Here we collect 18 crystals of three elements together with their formation energy, mean nearest-neighbour distance and bulk modulus. Every value was calculated with LDA, using CP2K.

```
crystal           structure  formation energy (eV/atom)  mean nearest-neighbour distance (Å)  bulk modulus (GPa)
Ge2SnS3                  Cm                       -0.38                               2.5284                  49
GaAlP2                 P3m1                       -0.52                               2.3428                  89
BiSbTe3                P2/m                       -0.15                               3.0347                  40
GeSeS                 P-3m1                       -0.25                               2.4670                  43
Al3SbAs2              I-4m2                       -0.37                               2.4862                  67
Ca2AlSb                Amm2                       -0.67                               2.9475                  45
Si2GeC                P-4m2                        0.30                               2.0462                 130
SnSeS                  P3m1                       -0.40                               2.6171                  40
SiGe4Sn5                 Cm                        0.07                               2.5072                  57
MgZnO2               Pmn2_1                       -2.17                               1.9557                 140
GeSb4Se4              P-3m1                       -0.17                               2.8077                  50
Si4GeSn3                 P2                        0.13                               2.4541                  69
RbCdBr3    cubic perovskite                       -1.49                               2.9246                  33
Rb2SnI6               Fm-3m                       -1.23                               3.1040                  17
BiSbSe3                 R3m                       -0.28                               2.8501                  47
GaInP2                 P3m1                       -0.28                               2.4040                  78
CoNi4Si10              I4/m                       -0.44                               2.2887                 173
SiSnPb                 C2/m                        0.27                               2.5495                  46
```

Of all the crystals in the table, CoNi4Si10 has the highest bulk modulus, 173 GPa, and Rb2SnI6 the lowest, 17 GPa. In most of the table, the mean nearest-neighbour distance falls as the bulk modulus rises, so that a higher bulk modulus tends to come with a smaller mean nearest-neighbour distance. One exception: GeSb4Se4 has a higher bulk modulus than GeSeS (50 GPa against 43 GPa), while its mean nearest-neighbour distance is larger (2.8077 Å against 2.4670 Å). Of the crystals in the table, 5 contain silicon. Their mean bulk modulus is 95 GPa, while that of the others is 57 GPa.